### Table of band gaps for crystals of two elements

Below you find the band gaps for 9 crystals of two elements. The numbers are calculated values. We used G0W0@PBE in VASP 6.6.1. Before these calculations, the structures had been relaxed with PBE. Mean atomic mass comes straight from the chemical formula, not from the calculations.

<table>
<tr><th>crystal</th><th>mean atomic mass (u)</th><th>band gap (eV)</th></tr>
<tr><td>In2Se3 (Imm2)</td><td>93</td><td>0.99</td></tr>
<tr><td>SrSe (rock salt)</td><td>83</td><td>3.60</td></tr>
<tr><td>Si3As4 (P-43m)</td><td>55</td><td>0.70</td></tr>
<tr><td>SiGe (P3m1)</td><td>50</td><td>0.84</td></tr>
<tr><td>CaS (zinc blende)</td><td>36</td><td>5.08</td></tr>
<tr><td>GeO2 (P3_221)</td><td>35</td><td>5.71</td></tr>
<tr><td>CaO2 (I4/mmm)</td><td>24</td><td>5.54</td></tr>
<tr><td>SiO2 (P6_322)</td><td>20</td><td>8.58</td></tr>
<tr><td>LiO (P6_3/mmc)</td><td>11</td><td>5.05</td></tr>
</table>

Crystals with a larger band gap tend to have a lower mean atomic mass. The tendency does not always hold. For GeO2 the band gap is 5.71 eV, for LiO it is 5.05 eV. The mean atomic mass of GeO2 is 35 u, which is higher than the 11 u of LiO. Of all crystals here, SiO2 has the largest band gap: 8.58 eV. Si3As4 has the smallest band gap: 0.70 eV.